### Point defects in crystals that contain silicon: calculated substitution energy and distance to the site's neighbours

Calculated substitution energy and distance to the site's neighbours are given below for 13 point defects in crystals that contain silicon. All values were obtained with PBEsol using VASP.

| crystal | crystal structure | defect | substitution energy (eV) | mean distance to neighbours (Å) |
|---|---|---|---|---|
| MgSiN2 | P3m1 | S-doped, cell of 36 atoms | 2.129 | 2.3118 |
| HfSiS | P4/nmm | Zr-doped, −1% biaxial strain in the (001) plane, cell of 24 atoms | -0.220 | 2.7069 |
| Pt2Si | I4/mmm | Fe-doped, cell of 24 atoms | 0.598 | 2.6272 |
| Al2SiO5 | Pnnm | Ge-doped, cell of 32 atoms | 5.632 | 2.0822 |
| Si6Ge7Sn | R3 | Bi-doped, cell of 42 atoms | 1.499 | 2.7142 |
| YNi2Si2 | I4/mmm | Al-doped, cell of 25 atoms | 1.004 | 2.3798 |
| Si3Ge5 | P-43m | Bi-doped, cell of 32 atoms | 1.372 | 2.7068 |
| Co3IrSi3Ge | R3 | Cu-doped, cell of 32 atoms | 1.353 | 2.5720 |
| MoSiC2 | P-4m2 | In-doped, cell of 32 atoms | 0.007 | 2.2159 |
| Si7Ge | Pmm2 | Sn-doped, cell of 32 atoms | 0.486 | 2.5379 |
| LaCuSi | P6_3/mmc | Sn-doped, cell of 24 atoms | 0.241 | 2.5824 |
| ZrTi2PtSi4 | Pm | Ag-doped, cell of 32 atoms | 1.462 | 2.6897 |
| WMoSi4 | P2 | Ta-doped, cell of 36 atoms | -0.533 | 2.6307 |

In this table there is no clear relation between the substitution energy and the distance to the site's neighbours. The substitution energy ranges from -0.533 eV for Ta-doped WMoSi4 to 5.632 eV for Ge-doped Al2SiO5. These are neutral defects, with energies calculated for atoms exchanged with the pure elements.